# Maximum atomic spin moment and distance to the site's neighbours across lead-doped crystals

For 9 lead-doped crystals, we calculated the maximum atomic spin moment and distance to the site's neighbours. The calculations used r2SCAN and were carried out in the unnamed code.

| crystal | crystal structure | defect | max. spin moment of an atom (μB) | mean distance to neighbours (Å) |
|---|---|---|---|---|
| Zn2AlCuS4 | I-42m | Pb-doped, cell of 40 atoms | 0.131 | 2.661 |
| Y2O3 | Ia-3 | Pb-doped, cell of 40 atoms | 0.202 | 2.372 |
| TaNO | C2/m | Pb-doped, cell of 48 atoms | 0.602 | 2.266 |
| GeNi2O4 | spinel | Pb-doped, cell of 28 atoms | 1.663 | 2.075 |
| MoBiF6 | R-3 | Pb-doped, cell of 32 atoms | 1.984 | 2.447 |
| Fe6Ge2B | P-62m | Pb-doped, cell of 27 atoms | 2.597 | 2.639 |
| FeCo2Si | Heusler | Pb-doped, cell of 32 atoms | 3.159 | 2.567 |
| MnGaCo2 | Heusler | Pb-doped, cell of 32 atoms | 3.175 | 2.573 |
| MnCo2Sn | Heusler | Pb-doped, cell of 32 atoms | 3.499 | 2.615 |

- There is no clear link between the maximum atomic spin moment and the distance to the site's neighbours in these crystals.
- Pb-doped Zn2AlCuS4 has the largest distance to the site's neighbours in the table. The smallest belongs to Pb-doped GeNi2O4.
- The mean distance to the site's neighbours comes to 2.238 Å for the 3 crystals that contain oxygen. It comes to 2.584 Å for all the others.